We calculated the minimum direct gaps of 6 crystals with the rock-salt structure with r2SCAN, running VASP 6.6.1, and the values are set out in the table below. The crystal structures had been relaxed beforehand with LDA. The column with the mean atomic mass did not come from the calculations but from the formulas.

| crystal | minimum direct gap (eV) | mean atomic mass (u) |
|---|---|---|
| PbSe | 0.417 | 143 |
| PbS | 0.427 | 120 |
| SrS | 3.237 | 60 |
| SrO | 3.777 | 52 |
| CaO | 4.559 | 28 |
| MgO | 5.978 | 20 |

The values of the minimum direct gap spanned the range between PbSe, with 0.417 eV, and MgO, with 5.978 eV. In this table, the minimum direct gap ran exactly against the mean atomic mass: the one order of the crystals was the reverse of the other throughout. The series MgO 5.978 eV, CaO 4.559 eV, SrO 3.777 eV showed a steady fall of the minimum direct gap as one element was replaced by the next one down its group. For the 3 crystals that contain oxygen, the mean minimum direct gap was 4.771 eV. For the rest of the table it was 1.360 eV.